## A look at point defects in crystals that contain indium through their maximum shift of a host atom and defect formation energy

Here are 17 point defects in crystals that contain indium, each with its maximum shift of a host atom and defect formation energy as calculated by PET-OMAD-S. The calculations were run in UPET.

\begin{tabular}{lrrrr}
\hline
crystal & crystal structure & defect & max. shift of a host atom (Å) & defect formation energy (eV) \\
\hline
MgIn7 & Fm-3m & Mg interstitial, cell of 33 atoms & 2.437 & 0.836 \\
AlIn2SbP2 & I4mm & H interstitial, cell of 31 atoms & 1.758 & -0.086 \\
In4As3P & Cmm2 & P vacancy, cell of 31 atoms & 0.400 & 2.182 \\
Ga5In3As8 & Amm2 & Ga vacancy (site 3 of 3), cell of 31 atoms & 0.349 & 3.020 \\
AlGaInP3 & P3m1 & P-on-Ga antisite, cell of 24 atoms & 0.199 & 2.014 \\
TaInSe2 & P-6m2 & Ta-on-Se antisite, cell of 36 atoms & 0.191 & 4.337 \\
AlInSbN & R3m & In-on-Al antisite, cell of 28 atoms & 0.190 & 1.317 \\
GaIn3O6 & R3 & Ga-on-In antisite (site 2 of 3), cell of 40 atoms & 0.163 & -0.512 \\
In2SbP & P3m1 & Sb-on-In antisite (next to 3 P and 1 Sb), cell of 36 atoms & 0.153 & 1.280 \\
InAuPd3Sn & P3m1 & Pd vacancy (next to 3 Au, 2 In, 3 Pd and 3 Sn), cell of 35 atoms & 0.130 & 0.734 \\
GaInSb2 & P-4m2 & Ga-on-In antisite, cell of 32 atoms & 0.128 & -0.099 \\
RbIn6Au4 & P-6m2 & Au-on-In antisite (11-fold site), cell of 33 atoms & 0.112 & 0.389 \\
TaNbIn2N4 & P-6m2 & In vacancy, cell of 31 atoms & 0.107 & -1.108 \\
In4BSb3As2 & R3m & In-on-As antisite (site 2 of 2), cell of 30 atoms & 0.104 & 1.866 \\
In7Bi & P-6m2 & In vacancy (site 1 of 3), cell of 23 atoms & 0.096 & 0.328 \\
Li2InAg & F-43m & Li-on-In antisite, cell of 32 atoms & 0.051 & 0.775 \\
Ti4AlInC2 & P-6m2 & Al vacancy, −1.5\% biaxial strain in the (0001) plane, cell of 31 atoms & 0.029 & 2.527 \\
\hline
\end{tabular}

The defect formation energy ranges from -1.108 eV for the In vacancy in TaNbIn2N4 up to 4.337 eV for the Ta-on-Se antisite in TaInSe2. Knowing the defect formation energy of a crystal here tells us little about its maximum shift of a host atom. If we separate the 3 crystals that contain arsenic from the rest, the mean defect formation energy comes to 2.356 eV for that group and 0.909 eV for the others.

The defects considered here are neutral, and their energies refer to atoms exchanged with the pure elements.